# Calculated electron affinity and mean nearest-neighbour distance of films that contain mercury

What follows is a table of electron affinity and mean nearest-neighbour distance for 10 films that contain mercury, computed with VASP at the PBEsol level.

| crystal | crystal structure | film | electron affinity (eV) | mean nearest-neighbour distance (Å) |
|---|---|---|---|---|
| AlGaHgO4(11-20) | R3m | 6.3 Å | 4.9 | 1.88 |
| ScGaHgO4(11-20) | R3m | 8.3 Å | 4.6 | 1.98 |
| Mg3Zn2HgO6(100) | C2 | 9.8 Å | 4.6 | 1.95 |
| CdHgS2(11-20) | P3m1 | 8.3 Å | 4.5 | 2.48 |
| Hg5Te2S3(110) | – | 10 Å, Te at the surface | 4.5 | 2.55 |
| HgSe(10-10) | wurtzite | 3.8 Å | 4.5 | 2.58 |
| HgTe(110) | zinc blende | 11.5 Å | 4.5 | 2.78 |
| ZnHgSe2(11-20) | R3m | 6.2 Å | 4.4 | 2.46 |
| ZnHgSeS(11-20) | P3m1 | 4.0 Å | 3.8 | 2.35 |
| CsHgSe(001) | – | 7 Å, Cs at the surface | 1.5 | 2.96 |

The electron affinity is largest for AlGaHgO4(11-20), with 4.9 eV, and smallest for CsHgSe(001), with 1.5 eV. In general, the mean nearest-neighbour distance runs against the electron affinity: where the electron affinity is larger, the mean nearest-neighbour distance is usually smaller.

An example that runs the other way is HgSe(10-10), whose electron affinity of 4.5 eV is larger than the 3.8 eV of ZnHgSeS(11-20), while its mean nearest-neighbour distance, 2.58 Å, is larger than the 2.35 Å found for ZnHgSeS(11-20). Taken together, the 4 crystals in the table that contain selenium reach a mean electron affinity of 3.5 eV, while the others average 4.6 eV.